# Work function and mean nearest-neighbour distance of films that contain aluminium: calculated values

For 12 films that contain aluminium, I calculated the work function and mean nearest-neighbour distance with PBEsol in VASP. The results are in the table below.

| crystal | crystal structure | film | work function (eV) | mean nearest-neighbour distance (Å) |
|---|---|---|---|---|
| AlGaNi2(110) | – | 8 Å, Ga at the surface | 4.8 | 2.4353 |
| Al5Ni7Ge2(110) | – | 14 Å, Ge at the surface | 4.8 | 2.4633 |
| Al2GaNi2(11-20) | P3m1 | 8.0 Å | 4.8 | 2.3898 |
| AlCo2Ni(100) | I4/mmm | 5.3 Å | 4.7 | 2.4379 |
| Al2PN(11-20) | R-3m | 9.4 Å | 4.7 | 2.0268 |
| AlAg5(10-10) | – | 7 Å, Al at the surface | 4.6 | 2.7171 |
| Al2Ni(100) | Immm | 6.2 Å | 4.6 | 2.5015 |
| MgAl2AgAu2(11-20) | P-3m1 | 9.0 Å | 4.6 | 2.6827 |
| Al2Cd(100) | Immm | 4.3 Å | 4.3 | 2.9010 |
| Al2SbAs(010) | Cm | 5.3 Å | 4.2 | 2.6784 |
| LiAl3(111) | Cu3Au type | 4.6 Å | 3.9 | 2.8131 |
| TiAl(11-20) | WC type | 4.3 Å | 3.8 | 2.7010 |

The mean nearest-neighbour distance ranges from 2.0268 Å for Al2PN(11-20) to 2.9010 Å for Al2Cd(100). There is a general tendency for the mean nearest-neighbour distance to be smaller where the work function is larger. This does not hold for AlAg5(10-10) and Al2SbAs(010). The work function of AlAg5(10-10) is larger, at 4.6 eV against 4.2 eV, but its mean nearest-neighbour distance is larger, at 2.7171 Å against 2.6784 Å.